Results for sheets that contain zinc: band gap and mean nearest-neighbour distance

For 10 sheets that contain zinc, we calculated band gap and mean nearest-neighbour distance with PBE as implemented in the unnamed code, and the results are collected below.

```
crystal,band gap (eV),mean nearest-neighbour distance (Å)
ZnCu2O3,0.00,1.96
Zn2CuI6,0.00,2.67
Zn3SnSe2S2,0.69,2.45
ZnAu2SiS4,1.67,2.24
MnZnCl4,1.89,2.50
ZnPb2O3,1.93,2.18
ZnGe2O3,2.00,2.05
MgMnZn2Cl8,2.15,2.50
ZnCl2,4.47,2.49
MgZnCl4,4.49,2.50
```

In this table, the band gap and the mean nearest-neighbour distance show no clear relation to each other. Taking the 4 crystals that contain chlorine on their own gives a mean band gap of 3.25 eV, against 1.05 eV for the others.